Computed volume per atom and density in crystals of space group P1

The table below lists the volume per atom and density of 13 crystals of space group P1, which I calculated with PBE in VASP 6.6.1. I have included the mean atomic mass, but it was not calculated in the same sense as the other columns. It comes from the formula alone. The densities I get from PBE are usually slightly too low, because the volumes come out slightly larger than measured.

```
crystal      volume per atom (Å³)  density (g/cm³)  mean atomic mass (u)
NbMoTe4                        28             6.88                 116.5
Al2O3                          13             2.69                  20.4
Si13C3                         16             2.55                  25.1
Zn4Al3Si9                      17             3.67                  37.2
N                              29             0.80                  14.0
Ni8Si7                         12             6.16                  44.4
HfSi2O6                        16             3.81                  36.7
BaH                            27             4.26                  69.2
Cu5Rh8RuOs2                    14            12.46                 101.4
Be5Te2                         18             4.07                  42.9
Ta10NbAl4W                     17            13.03                 137.1
Li4TmGe                        20             3.79                  44.9
PbBiCl5                        34             4.10                  84.8
```

Of the crystals in the table, Ta10NbAl4W has the highest density (13.03 g/cm³) and N the lowest (0.80 g/cm³). On the whole, crystals with a higher mean atomic mass also have a higher density, though the rule is not strict.

I would point to Li4TmGe and Be5Te2 as a case that goes against this. Although Li4TmGe has the higher mean atomic mass (44.9 u, compared with 42.9 u), its density (3.79 g/cm³) is lower than that of Be5Te2 (4.07 g/cm³). Density is mass over volume per atom, so Li4TmGe can be less dense than Be5Te2 with heavier atoms only because each atom takes more room, at 20 Å³ against 18 Å³.